**Maximum shift of a host atom and outward shift of the neighbours of tantalum vacancies**

The table below gives the maximum shift of a host atom and outward shift of the neighbours for 10 tantalum vacancies, all of them calculated with PBE in VASP.

```json
[
  {"crystal": "TaNb3C4", "crystal structure": "Pm-3m", "defect": "Ta vacancy, cell of 31 atoms", "max. shift of a host atom (Å)": 0.1, "mean outward shift of neighbours (Å)": 0.025},
  {"crystal": "TaNbO5", "crystal structure": "C2/m", "defect": "Ta vacancy, cell of 27 atoms", "max. shift of a host atom (Å)": 0.8, "mean outward shift of neighbours (Å)": 0.194},
  {"crystal": "TaNbC2", "crystal structure": "P-6m2", "defect": "Ta vacancy, cell of 35 atoms", "max. shift of a host atom (Å)": 0.2, "mean outward shift of neighbours (Å)": 0.193},
  {"crystal": "MgHfTa2O8", "crystal structure": "P2", "defect": "Ta vacancy (site 1 of 2), cell of 23 atoms", "max. shift of a host atom (Å)": 0.4, "mean outward shift of neighbours (Å)": 0.219},
  {"crystal": "YTaO4", "crystal structure": "P2/c", "defect": "Ta vacancy, cell of 23 atoms", "max. shift of a host atom (Å)": 0.3, "mean outward shift of neighbours (Å)": 0.194},
  {"crystal": "TaNbC", "crystal structure": "P3m1", "defect": "Ta vacancy, cell of 26 atoms", "max. shift of a host atom (Å)": 0.1, "mean outward shift of neighbours (Å)": 0.084},
  {"crystal": "ZrTa4C5", "crystal structure": "R-3m", "defect": "Ta vacancy (site 1 of 2), cell of 29 atoms", "max. shift of a host atom (Å)": 0.1, "mean outward shift of neighbours (Å)": 0.037},
  {"crystal": "Ti3TaSi2Ge2", "crystal structure": "Pmmm", "defect": "Ta vacancy, cell of 31 atoms", "max. shift of a host atom (Å)": 0.1, "mean outward shift of neighbours (Å)": -0.030},
  {"crystal": "ScTaMo4", "crystal structure": "F-43m", "defect": "Ta vacancy, cell of 23 atoms", "max. shift of a host atom (Å)": 0.0, "mean outward shift of neighbours (Å)": 0.010},
  {"crystal": "TaWC2", "crystal structure": "Pmm2", "defect": "Ta vacancy, cell of 31 atoms", "max. shift of a host atom (Å)": 0.2, "mean outward shift of neighbours (Å)": 0.144}
]
```

The calculated outward shift of the neighbours is smallest for the Ta vacancy in Ti3TaSi2Ge2, with -0.030 Å, and largest for the Ta vacancy in MgHfTa2O8, with 0.219 Å. Crystals with a larger maximum shift of a host atom tend to have a larger outward shift of the neighbours as well, although the trend is not strict. An exception is the Ta vacancy in TaNbO5: its maximum shift of a host atom of 0.8 Å is larger than that of the Ta vacancy in MgHfTa2O8 (0.4 Å), but its outward shift of the neighbours is smaller, 0.194 Å compared with 0.219 Å. Averaged over the 3 crystals that contain oxygen, the outward shift of the neighbours is 0.202 Å. For the other crystals the mean is 0.066 Å.